The electron affinity, ionisation energy and minimum direct gap of films with (001) faces from calculation

Listed below are the electron affinity, ionisation energy and minimum direct gap of 6 films with (001) faces. All values were calculated with PBEsol in ABINIT. The calculations use structures previously relaxed with PBE.

```
crystal,crystal structure,film,electron affinity (eV),ionisation energy (eV),minimum direct gap (eV)
KI(001),rock salt,18.0 Å,1.95,5.753,3.805
SrO(001),rock salt,15.6 Å,1.10,3.667,2.569
SiO2(001),–,"8 Å, Si at the surface",4.49,6.851,2.360
Mg2TeSe(001),–,"12 Å, Se at the surface",3.86,4.889,1.065
HfSi2O6(001),–,"8 Å, Hf at the surface",1.55,2.587,1.038
MgTe(001),–,"12 Å, Te at the surface",4.37,5.091,0.990
```

The crystals with a larger electron affinity mostly also have a higher ionisation energy. One exception is Mg2TeSe(001), whose electron affinity (3.86 eV) is larger than that of KI(001) (1.95 eV) while its ionisation energy (4.889 eV) is lower than that of KI(001) (5.753 eV). The electron affinity is largest for SiO2(001) (4.49 eV) and smallest for SrO(001) (1.10 eV).